**Calculated maximum zone-centre phonon frequency without LO shift, formation energy, transverse speed of sound and density of crystals of four elements**

The table below lists the maximum zone-centre phonon frequency without LO shift, formation energy, transverse speed of sound and density of 9 crystals of four elements. I calculate all values with PET-OMat-S in UPET 0.3.1.

\begin{tabular}{lrrrrr}
\hline
crystal & structure & max. phonon at Γ, no LO shift (cm⁻¹) & formation energy (eV/atom) & transverse speed of sound (km/s) & density (g/cm³) \\
\hline
Ga3InSbN3 & Pmm2 & 585 & -0.107 & 2.9 & 6.3 \\
GaIn3Sb2As2 & Pmm2 & 210 & -0.159 & 2.0 & 5.3 \\
Ga2InSbAs2 & P3m1 & 233 & -0.168 & 2.2 & 5.2 \\
NiPd2RuGe2 & P-4m2 & 274 & -0.316 & 2.0 & 9.7 \\
Cd2SnTe2Se & P-3m1 & 138 & -0.340 & 1.8 & 6.6 \\
Ti2PdPtGe4 & Pm & 273 & -0.435 & 2.0 & 8.4 \\
HfVMoC2 & R3m & 651 & -0.474 & 3.5 & 9.6 \\
Hf2TaNbC4 & C2/m & 692 & -0.834 & 3.9 & 11.9 \\
HfNb4C2N3 & R3m & 652 & -0.938 & 3.8 & 9.0 \\
\hline
\end{tabular}

Cd2SnTe2Se has the lowest transverse speed of sound, 1.8 km/s, and Hf2TaNbC4 the highest, 3.9 km/s. Crystals with a higher transverse speed of sound mostly have a higher maximum zone-centre phonon frequency without LO shift as well, though not without exception. Compare Ga2InSbAs2 with NiPd2RuGe2. The transverse speed of sound is 2.2 km/s for Ga2InSbAs2 and 2.0 km/s for NiPd2RuGe2. The maximum zone-centre phonon frequency without LO shift is 233 cm⁻¹ and 274 cm⁻¹. So Ga2InSbAs2 has the higher transverse speed of sound and yet the lower maximum zone-centre phonon frequency without LO shift. The crystals that contain hafnium (3 of them) have a mean transverse speed of sound of 3.7 km/s, the others one of 2.1 km/s.